# Calculated work function, density of states near the Fermi level and mean nearest-neighbour distance of films with (100) faces

For 10 films with (100) faces, the work function, density of states near the Fermi level and mean nearest-neighbour distance were calculated with PBEsol in VASP and are given in the table.

| crystal | crystal structure | film | work function (eV) | DOS within 0.2 eV of the Fermi level (states/eV per atom) | mean nearest-neighbour distance (Å) |
|---|---|---|---|---|---|
| LaSbTe(100) | P4/nmm | 6.5 Å | 4.30 | 0.8 | 3.1129 |
| PdPt3Ru(100) | – | 8 Å, Ru at the surface | 5.09 | 1.5 | 2.6206 |
| MoGe2(100) | Pnma | 12.6 Å | 4.84 | 0.5 | 2.5745 |
| TaWMo(100) | Fmm2 | 4.8 Å | 4.09 | 1.4 | 2.5297 |
| TiMoSi3Ge(100) | C2 | 6.2 Å | 4.41 | 0.7 | 2.5255 |
| KNi2Se2(100) | I4/mmm | 7.7 Å | 3.84 | 1.0 | 2.4946 |
| Ni3Ru(100) | Pmmn | 6.2 Å | 5.24 | 1.8 | 2.4546 |
| NiGe(100) | Pnma | 10.6 Å | 4.68 | 0.4 | 2.3416 |
| NiAs2(100) | Pnnm | 9.3 Å | 4.78 | 0.3 | 2.2804 |
| TaMoN2(100) | Imm2 | 7.2 Å | 3.95 | 0.5 | 2.1059 |

Knowing the work function of a crystal in this table says little about its density of states near the Fermi level. The largest work function in the table belongs to Ni3Ru(100) (5.24 eV), the smallest to KNi2Se2(100) (3.84 eV).